## Calculated formation energy and band gap: crystals of space group Cc

The following 8 crystals of space group Cc are listed with their formation energy and band gap, as calculated in VASP with LDA. The mean atomic mass is not a calculated result. It follows from the formula.

```
crystal    formation energy (eV/atom)  band gap (eV)  mean atomic mass (u)
Au2GeS3                       −0.1271          0.178                 93.79
Ga2Te3                        −0.2491          0.501                104.45
Ga3AlAs4                      −0.3439          0.746                 66.98
Al2Te3                        −0.3794          1.149                 87.35
PdPtSi2                       −0.6927          0.000                 89.42
Li2GeS3                       −0.9920          2.454                 30.45
SrSeS                         −1.4570          0.767                 66.22
Li2SiGeO5                     −2.5576          4.220                 21.62
```

Formation energy ranges from −2.5576 eV/atom for Li2SiGeO5 to −0.1271 eV/atom for Au2GeS3. In most cases, the higher the mean atomic mass, the higher the formation energy. Compare PdPtSi2 and Ga3AlAs4: mean atomic mass 89.42 u against 66.98 u, formation energy −0.6927 eV/atom against −0.3439 eV/atom. Here the higher mean atomic mass comes with a formation energy that is lower. For Ga3AlAs4 and SrSeS, mean atomic mass is almost the same (66.98 u, 66.22 u), while formation energy is clearly not (−0.3439 eV/atom, −1.4570 eV/atom).